The table below lists the distance to the site's neighbours, gap between filled and empty levels and change in volume per atom of 13 zirconium-doped crystals that contain oxygen. All values were calculated with PBEsol in Quantum ESPRESSO 7.5.

```
crystal	crystal structure	defect	mean distance to neighbours (Å)	gap between filled and empty levels (eV)	change in volume (%)
HfTi2O6	C2	Zr-doped, cell of 36 atoms	1.95	3.8	0.102
HfTiO4	P2_1/m	Zr-doped, cell of 24 atoms	2.02	3.5	3.490
Na2TiMoO6	R3	Zr-doped, cell of 40 atoms	2.03	1.9	2.043
SrTiO3	cubic perovskite	Zr-doped, cell of 40 atoms	2.03	1.9	2.449
LaYO3	P3m1	Zr-doped, cell of 30 atoms	2.05	0.0	-0.793
Sr2HfTiO6	I4/m	Zr-doped, cell of 40 atoms	2.06	2.9	2.004
BaTiB2O6	R-3	Zr-doped, cell of 40 atoms	2.07	2.7	2.221
Li2TaNbO6	R3	Zr-doped, cell of 40 atoms	2.08	0.0	1.214
LiNbO3	R3c	Zr-doped, cell of 40 atoms	2.08	0.0	1.223
SnO2	P4_2/mnm	Zr-doped, cell of 24 atoms	2.09	1.4	0.722
Sc2AlGaO6	R3	Zr-doped, cell of 40 atoms	2.12	0.0	1.002
NaScO2	I4_1/amd	Zr-doped, cell of 32 atoms	2.15	0.0	0.854
YAlO3	Imma	Zr-doped, cell of 40 atoms	2.23	0.1	-0.267
```

In most cases, a crystal whose gap between filled and empty levels is larger has a distance to the site's neighbours that is smaller. The trend does not hold for Zr-doped SnO2 and Zr-doped LaYO3. Although the gap between filled and empty levels of Zr-doped SnO2 is larger (1.4 eV compared with 0.0 eV), its distance to the site's neighbours of 2.09 Å is larger than the 2.05 Å of Zr-doped LaYO3. If we separate the 3 crystals that contain hafnium from the rest, we find an average gap between filled and empty levels of 3.4 eV for this group and 0.8 eV for the remaining crystals.